Calculated values of the maximum shift of a host atom and maximum gap near the Fermi level for 11 barium vacancies are summarized below. The calculations used r2SCAN as implemented in VASP 6.6.1.

```
crystal     crystal structure                                      defect  max. shift of a host atom (Å)  max. gap near the Fermi level (eV)
BaAgAs               P6_3/mmc                Ba vacancy, cell of 23 atoms                           0.12                                 0.4
BaAg2SnSe4               I222                Ba vacancy, cell of 31 atoms                           0.29                                 0.6
Ba3Mn2O8                 R-3m  Ba vacancy (6-fold site), cell of 25 atoms                           0.15                                 1.1
BaO                 rock salt                Ba vacancy, cell of 31 atoms                           0.26                                 2.6
BaBr2                    Pnma                Ba vacancy, cell of 23 atoms                           1.77                                 2.7
Ba2CaWO6                 I4/m                Ba vacancy, cell of 29 atoms                           0.32                                 2.8
BaCl2                    Pnma                Ba vacancy, cell of 23 atoms                           2.16                                 2.8
BaI2                    P-62m  Ba vacancy (site 1 of 2), cell of 26 atoms                           0.29                                 3.2
Ba2CdWO6                Fm-3m                Ba vacancy, cell of 29 atoms                           0.13                                 3.3
Ba2ZnWO6                Fm-3m                Ba vacancy, cell of 39 atoms                           0.08                                 3.4
Ba2ZnGe2O7            P-42_1m                Ba vacancy, cell of 23 atoms                           0.42                                 3.7
```

The data give no clear sign that the maximum gap near the Fermi level depends on the maximum shift of a host atom.